The table below lists the mean nearest-neighbour distance, surface energy and ionisation energy of 13 films with (100) faces, all calculated with PBE in the unnamed plane-wave code.

| crystal | crystal structure | film | mean nearest-neighbour distance (Å) | surface energy (J/m²) | ionisation energy (eV) |
|---|---|---|---|---|---|
| SiO2(100) | rutile | 8.5 Å | 1.743 | 1.0 | 8.611 |
| NbAlO4(100) | C2/m | 17.5 Å | 1.871 | 1.4 | 7.587 |
| HfGeO4(100) | Cmmm | 6.6 Å | 1.898 | 0.6 | 7.992 |
| MgZn3Cd2O6(100) | C2 | 5.1 Å | 1.951 | 0.8 | 5.534 |
| Mg2SnO4(100) | Pbam | 10.4 Å | 2.016 | 1.5 | 6.541 |
| Sr2ZrTiO6(100) | I4/m | 5.7 Å | 2.023 | 0.8 | 5.393 |
| ZrO2(100) | P4_2/nmc | 10.9 Å | 2.039 | 0.9 | 5.931 |
| CdSn2O3(100) | C2/m | 4.6 Å | 2.108 | 0.6 | 4.398 |
| Ca4P2O(100) | I4/mmm | 9.0 Å | 2.532 | 0.8 | 2.965 |
| Sc2GeTe3Se(100) | Imm2 | 8.7 Å | 2.722 | 0.2 | 4.676 |
| In2SbAs(100) | P-4m2 | 20.4 Å | 2.748 | 0.4 | 4.556 |
| CsAuBr3(100) | I4/mmm | 11.9 Å | 2.755 | 0.1 | 6.189 |
| Na4MgTe2Cl2(100) | I4/mmm | 8.8 Å | 2.787 | 0.2 | 4.311 |

- The surface energy and the mean nearest-neighbour distance broadly move in opposite directions: where the surface energy is higher, the mean nearest-neighbour distance is usually smaller.
- Among the departures from this tendency is ZrO2(100). Its surface energy of 0.9 J/m² exceeds the 0.6 J/m² of HfGeO4(100), whereas its mean nearest-neighbour distance (2.039 Å) is larger than the 1.898 Å found for HfGeO4(100).
- At one end of the range stands Na4MgTe2Cl2(100), with a mean nearest-neighbour distance of 2.787 Å, and at the other SiO2(100), with 1.743 Å.